Using MACE-MPA-0 in MACE 0.3.16, we computed the Young's modulus, elastic constant C13 and elastic constant C33 of 7 crystals of space group P4/mmm. The table summarizes these results. Whether every crystal here can be made is not settled by such calculations. Some of them are known only on paper.

```
crystal     Young's modulus (GPa)  C13 (GPa)  C33 (GPa)
HfRu2Ge                     256.8        150        439
TiNb2Ru3                    177.1        166        322
ZrHfPb2O6                   206.6         95        307
Ba2Hf3PbO9                  233.3         94        307
Ta3Ru5W2                    210.7        185        300
Zn2Cd2SO3                    99.3         65        131
Na6IClO2                     52.5         15         56
```

Crystals with a higher Young's modulus tend to have a higher elastic constant C33. The trend is not strict. Compare Ta3Ru5W2 with TiNb2Ru3. The Young's modulus is higher for Ta3Ru5W2 (210.7 GPa against 177.1 GPa). The elastic constant C33 is lower for Ta3Ru5W2 (300 GPa against 322 GPa).